**Data on crystals with the half-Heusler structure: lattice parameter a, formation energy and density of states near the Fermi level**

For 9 crystals with the half-Heusler structure, the lattice parameter a, formation energy and density of states near the Fermi level given here were obtained from HSE06 calculations carried out with VASP 6.6.1.

```
crystal  a (Å)  formation energy (eV/atom)  DOS within 0.2 eV of the Fermi level (states/eV per atom)
PdPtSi    5.68                       -0.82                                                       0.36
MgInSb    7.06                        0.10                                                       0.29
CoPtSi    5.44                       -0.45                                                       0.28
PtRhSi    5.60                       -1.00                                                       0.26
PtIrSi    5.62                       -0.84                                                       0.23
LiMgSb    6.32                       -0.44                                                       0.13
MgAgSb    6.51                       -0.28                                                       0.11
MgAuSb    6.47                       -0.48                                                       0.10
MgCuSb    6.20                       -0.37                                                       0.09
```

In general, a higher formation energy goes along with a larger lattice parameter a in this set. This is not without exceptions. CoPtSi, whose formation energy of -0.45 eV/atom is higher than that of PdPtSi (-0.82 eV/atom), has a lattice parameter a of 5.44 Å, which is smaller than the 5.68 Å of PdPtSi. Among the entries, MgInSb has the highest formation energy at 0.10 eV/atom, while PtRhSi has the lowest, at -1.00 eV/atom.